# Films with (110) faces: band gap and electron affinity

For 9 films with (110) faces, the band gap and electron affinity given here were calculated with HSE03, using VASP. The structural parameters on which these values rest were obtained in an earlier relaxation with PBE.

| crystal | crystal structure | film | band gap (eV) | electron affinity (eV) |
|---|---|---|---|---|
| GePbSe2(110) | P4/mmm | 14.9 Å | 0.766 | 3.83 |
| AlN(110) | zinc blende | 4.7 Å | 2.506 | 3.33 |
| RbKIBr(110) | P4/mmm | 3.5 Å | 4.664 | 1.53 |
| YScN2(110) | P4/mmm | 9.5 Å | 0.927 | 2.68 |
| CsRbClF(110) | P4mm | 6.3 Å | 5.535 | 1.08 |
| InSb(110) | zinc blende | 18.8 Å | 0.638 | 4.13 |
| MgO(110) | rock salt | 22.5 Å | 3.239 | 2.36 |
| GaSb(110) | zinc blende | 17.6 Å | 0.849 | 3.89 |
| Li3As(110) | Fm-3m | 15.2 Å | 1.588 | 2.68 |

Taken as a whole, the data suggest that a larger electron affinity is usually accompanied by a smaller band gap. An exception is AlN(110) compared with YScN2(110): its electron affinity is larger, 3.33 eV against 2.68 eV, yet its band gap, 2.506 eV, is larger than the 0.927 eV of YScN2(110). At the upper end of the electron affinity values stands InSb(110), with 4.13 eV. At the lower end stands CsRbClF(110), with 1.08 eV.